## Crystals that contain phosphorus: Young's modulus and bulk modulus

The table below lists the Young's modulus and bulk modulus of 16 crystals that contain phosphorus. All values were calculated with PBEsol in the unnamed plane-wave code.

| crystal | Young's modulus (GPa) | bulk modulus (GPa) |
|---|---|---|
| Cs2AuPCl6 (P4/mmm) | 38 | 31 |
| In3Sb2P (Imm2) | 61 | 49 |
| Zn2Ge2Sb3P (C2) | 82 | 58 |
| Al3GaSb3P (R3m) | 83 | 59 |
| Al3InSb2AsP (Cm) | 81 | 61 |
| Si3P4 (P31c) | 87 | 65 |
| Al3SbAsP (Imm2) | 93 | 69 |
| Cd2Ge2AsP3 (C2) | 90 | 70 |
| AlIn4P5 (R3m) | 88 | 70 |
| TaGaCd2P4 (Pmm2) | 49 | 72 |
| AlGaIn4P6 (Cm) | 94 | 73 |
| Ca3Ag3AsP2 (P-62m) | 115 | 76 |
| AlInP2 (P3m1) | 95 | 76 |
| AlGaInP3 (P6_3mc) | 104 | 78 |
| LuPd4P2 (P4_2/mnm) | 84 | 168 |
| B6PN5 (Cm) | 675 | 315 |

Crystals with a higher Young's modulus mostly have a higher bulk modulus as well, although this is a tendency and not a strict rule. Al3GaSb3P departs from this tendency: its Young's modulus is higher than that of TaGaCd2P4 (83 GPa against 49 GPa), yet its bulk modulus is lower (59 GPa against 72 GPa). Likewise, Al3SbAsP does not follow the pattern when it is compared with LuPd4P2. With 93 GPa for Al3SbAsP and 84 GPa for LuPd4P2, Al3SbAsP has the higher Young's modulus, but its bulk modulus is lower (69 GPa against 168 GPa). B6PN5 has the highest Young's modulus in the table (675 GPa), while the lowest Young's modulus belongs to Cs2AuPCl6 (38 GPa).